Each row of the table is one of 12 tin-doped crystals, and the columns give the change in volume per atom, maximum gap near the Fermi level and distance to the site's neighbours. All values come from calculations with PBE, run in VASP.

```
crystal	crystal structure	defect	change in volume (%)	max. gap near the Fermi level (eV)	mean distance to neighbours (Å)
Li3PO4	Pmn2_1	Sn-doped, cell of 32 atoms	5.592	4.285	1.972
Si2GeN4	Pm	Sn-doped, cell of 28 atoms	4.179	2.928	2.000
GaInO3	R-3	Sn-doped, cell of 40 atoms	2.684	1.184	2.109
MgZnAl4O8	F-43m	Sn-doped, cell of 28 atoms	5.574	2.879	2.186
Sc3AlN4	I4/mmm	Sn-doped, cell of 32 atoms	0.209	0.609	2.247
Sc3In2N5	C2/m	Sn-doped, cell of 30 atoms	0.968	1.476	2.270
YSc2InN4	I4/mmm	Sn-doped, cell of 32 atoms	0.431	0.952	2.328
Cs2GeCl6	Fm-3m	Sn-doped, cell of 36 atoms	1.135	2.780	2.478
GaAlP2	Cm	Sn-doped, cell of 24 atoms	2.499	1.174	2.576
Al2AsP	R3m	Sn-doped, cell of 32 atoms	1.244	1.052	2.608
Al5SbAs4	I-4	Sn-doped, cell of 40 atoms	0.217	1.249	2.647
Zr2Co2BiSb	R3m	Sn-doped, cell of 24 atoms	-0.440	0.919	2.673
```

The largest change in volume per atom in the table belongs to Sn-doped Li3PO4, at 5.592 %. The smallest belongs to Sn-doped Zr2Co2BiSb, at -0.440 %. As a general tendency, the maximum gap near the Fermi level is larger where the change in volume per atom is larger. Sn-doped GaInO3 and Sn-doped Cs2GeCl6 go against this tendency. The change in volume per atom of Sn-doped GaInO3 (2.684 %) is larger than that of Sn-doped Cs2GeCl6 (1.135 %), yet its maximum gap near the Fermi level (1.184 eV) is smaller than the maximum gap near the Fermi level of Sn-doped Cs2GeCl6 (2.780 eV). A further exception is Sn-doped GaAlP2 compared with Sn-doped Sc3In2N5: Sn-doped GaAlP2 has the larger change in volume per atom (2.499 % against 0.968 %), yet its maximum gap near the Fermi level of 1.174 eV is smaller than the 1.476 eV found for Sn-doped Sc3In2N5. The mean change in volume per atom is 4.617 % for the 3 crystals that contain oxygen and 1.160 % for all the others.